We start from a table of 13 crystals of the WC type. For each one it gives the lattice parameter c, volume per atom and density of states near the Fermi level, as calculated with LDA in Quantum ESPRESSO.

```
crystal	c (Å)	volume per atom (Å³)	DOS within 0.2 eV of the Fermi level (states/eV per atom)
WC	2.8106	10.1	0.15
NbAs	3.4429	16.9	0.21
MoC	2.7948	10.0	0.21
SiC	2.5462	8.8	0.28
NbP	3.3036	15.3	0.30
WP	3.1738	14.0	0.37
MoP	3.1546	13.9	0.38
BeAl	3.9229	12.3	0.39
GaP	3.0985	16.7	0.40
InP	3.3828	20.5	0.47
WN	2.8568	9.9	0.48
MoN	2.8081	9.7	0.52
CrN	2.5534	7.6	0.64
```

In this table, the volume per atom and the density of states near the Fermi level show no clear relation. The highest density of states near the Fermi level in the table is that of CrN, at 0.64 states/eV per atom. At the other end stands WC, with 0.15 states/eV per atom.